Using VASP 6.6.1 at the OFR2 level, I obtained the density and volume per atom for 9 crystals of two elements, as tabulated below.

```json
[
  {"crystal": "WMo", "structure": "P4/mmm", "density (g/cm³)": 14.887, "volume per atom (Å³)": 15.60},
  {"crystal": "TaNi3", "structure": "I4/mmm", "density (g/cm³)": 12.425, "volume per atom (Å³)": 11.93},
  {"crystal": "ZrTe", "structure": "Pnma", "density (g/cm³)": 7.535, "volume per atom (Å³)": 24.11},
  {"crystal": "InAu3", "structure": "Fm-3m", "density (g/cm³)": 16.152, "volume per atom (Å³)": 18.14},
  {"crystal": "CdTe", "structure": "zinc blende", "density (g/cm³)": 5.821, "volume per atom (Å³)": 34.23},
  {"crystal": "Zr2Si", "structure": "P-62m", "density (g/cm³)": 5.975, "volume per atom (Å³)": 19.50},
  {"crystal": "Mo2C", "structure": "CdI2 type", "density (g/cm³)": 9.097, "volume per atom (Å³)": 12.41},
  {"crystal": "PtRu", "structure": "WC type", "density (g/cm³)": 17.208, "volume per atom (Å³)": 14.29},
  {"crystal": "SiTe2", "structure": "I-42d", "density (g/cm³)": 4.756, "volume per atom (Å³)": 32.97}
]
```

At the upper end of the volume per atom values lies CdTe with 34.23 Å³. At the lower end lies TaNi3 with 11.93 Å³. In general, the volume per atom is smaller where the density is higher, although the trend is not strict. An exception: InAu3 has a higher density than Mo2C (16.152 g/cm³ against 9.097 g/cm³), yet its volume per atom of 18.14 Å³ is larger than the 12.41 Å³ of Mo2C. The atoms of InAu3 are heavier on average than those of Mo2C (176.43 u against 67.97 u). Because density is the mean atomic mass divided by the volume per atom, this is why InAu3 is denser, in spite of its larger volume per atom. PtRu and TaNi3 form a further counterexample. Here PtRu has the higher density, 17.208 g/cm³ compared with 12.425 g/cm³ for TaNi3, whereas its volume per atom, 14.29 Å³, is larger than the 11.93 Å³ found for TaNi3. I find PtRu denser than TaNi3 despite its larger volume per atom. The reason is the mean atomic mass, 148.07 u for PtRu against 89.26 u for TaNi3, since density is that mass divided by the volume per atom. The mean volume per atom is 30.44 Å³ for the 3 crystals that contain tellurium and 15.31 Å³ for those that do not.